Crystals that contain oxygen: band gap and volume per atom

We calculated band gap and volume per atom for 17 crystals that contain oxygen. The runs used revPBE in Quantum ESPRESSO. Results are in the table.

| crystal | structure | band gap (eV) | volume per atom (Å³) |
|---|---|---|---|
| SiO2 | rutile | 5.0 | 8.132 |
| AlGaO3 | R32 | 3.7 | 9.557 |
| Al2GaInO6 | R3 | 3.0 | 10.259 |
| ZnO | rock salt | 0.8 | 10.353 |
| CdAl2O4 | spinel | 2.7 | 11.058 |
| HfO2 | P4_2/nmc | 4.8 | 11.555 |
| GaBiO3 | R-3c | 2.4 | 12.286 |
| TaAlSn2O6 | P4/mmm | 1.3 | 12.456 |
| SrRu2PbO6 | Amm2 | 0.0 | 12.785 |
| Ba2TaAlO6 | P4/mmm | 1.1 | 13.289 |
| BaTiO3 | R3m | 2.8 | 13.898 |
| Ba2ZnMoO6 | Fm-3m | 2.3 | 13.965 |
| Ba2ZnWO6 | Fm-3m | 3.1 | 14.053 |
| SiO2 | P6_222 | 5.7 | 14.133 |
| SnPbO3 | cubic perovskite | 0.9 | 14.257 |
| GeO2 | P3_221 | 3.3 | 14.874 |
| TiSi2O6 | C2 | 4.1 | 15.852 |

- The band gap of SiO2 (P6_222) is the largest in the set (5.7 eV). The band gap of SrRu2PbO6 is the smallest (0.0 eV).
- Knowing the band gap of a crystal in this table does not help predict its volume per atom.
- Mean band gap: 4.9 eV for the 3 crystals that contain silicon, 2.3 eV for the rest.

The calculations say nothing about whether all these crystals can be made. Some exist only on paper.